Minimum direct gap and mean nearest-neighbour distance across crystals of 5 elements

Values for minimum direct gap and mean nearest-neighbour distance of 10 crystals of 5 elements come from r2SCAN calculations run in VASP.

```
crystal               minimum direct gap (eV)  mean nearest-neighbour distance (Å)
KBe2BBr2O3 (R32)                         5.51                               1.8357
GaInCuAgSe4 (I-4)                        0.31                               2.4749
ZnCd3HgTe4Se (C222)                      0.74                               2.7029
AlGaIn4Sb2As4 (P3m1)                     0.16                               2.5834
ZnAl3GaCdO8 (R3m)                        3.51                               1.9413
MgCuAgSiSe4 (I-4)                        1.14                               2.3919
SrCaGaSbO6 (I-4)                         2.56                               2.0835
Rb2SnI4BrCl (I4mm)                       0.76                               2.9958
Na2ScPCO7 (P2_1/m)                       5.04                               1.6139
KLaMgTeO6 (F-43m)                        3.38                               2.0986
```

The largest mean nearest-neighbour distance belongs to Rb2SnI4BrCl (2.9958 Å) and the smallest to Na2ScPCO7 (1.6139 Å). A larger mean nearest-neighbour distance usually goes with a smaller minimum direct gap. One exception is Rb2SnI4BrCl. Its mean nearest-neighbour distance is larger than that of GaInCuAgSe4 (2.9958 Å vs 2.4749 Å), but its minimum direct gap is larger (0.76 eV vs 0.31 eV).